We used UPET with PET-OMat-S to calculate the Debye temperature and elastic constant C12 of 12 crystals that contain aluminium, and the table summarizes what came out. Unlike the other columns, the mean atomic mass comes straight from the chemical formula and was not calculated.

<table>
<tr><th>crystal</th><th>structure</th><th>mean atomic mass (u)</th><th>elastic Debye temperature (K)</th><th>C12 (GPa)</th></tr>
<tr><td>Al3CuAs2Te2</td><td>P-4m2</td><td>68.69</td><td>296.0</td><td>26.6</td></tr>
<tr><td>Al2Ga2InP5</td><td>I-4m2</td><td>46.31</td><td>416.8</td><td>28.7</td></tr>
<tr><td>Al2GaSbAs2</td><td>P3m1</td><td>65.88</td><td>311.3</td><td>32.8</td></tr>
<tr><td>Al5Sb3As2</td><td>R3m</td><td>65.00</td><td>308.8</td><td>33.6</td></tr>
<tr><td>Al3Ni2Ag</td><td>P4/mmm</td><td>51.03</td><td>404.4</td><td>106.9</td></tr>
<tr><td>AlCuPd2</td><td>I4/mmm</td><td>75.84</td><td>344.6</td><td>112.1</td></tr>
<tr><td>Al2NiAgRu</td><td>I4mm</td><td>64.32</td><td>413.2</td><td>113.0</td></tr>
<tr><td>Al5Ni3Cu2</td><td>P4/mmm</td><td>43.81</td><td>460.6</td><td>125.4</td></tr>
<tr><td>Al5Co4Ru</td><td>P4/mmm</td><td>47.17</td><td>579.5</td><td>130.2</td></tr>
<tr><td>MgAl2O4</td><td>spinel</td><td>20.32</td><td>841.6</td><td>137.3</td></tr>
<tr><td>Al4Co4NiRu</td><td>P4/mmm</td><td>50.34</td><td>532.5</td><td>139.8</td></tr>
<tr><td>Al3Co2Ir</td><td>P4/mmm</td><td>65.17</td><td>505.4</td><td>142.8</td></tr>
</table>

There is a general tendency for the Debye temperature to be higher where the elastic constant C12 is higher. AlCuPd2 and Al2Ga2InP5 run against this tendency. Although the elastic constant C12 of AlCuPd2 is higher, 112.1 GPa as against 28.7 GPa, its Debye temperature (344.6 K) is lower than that of Al2Ga2InP5 (416.8 K). The same holds for Al3Co2Ir relative to Al5Co4Ru, where the elastic constant C12 is higher for Al3Co2Ir (142.8 GPa versus 130.2 GPa) while the Debye temperature is lower for Al3Co2Ir, at 505.4 K against 579.5 K.

These calculations do not establish that all the crystals can be made, and some of them exist only on paper.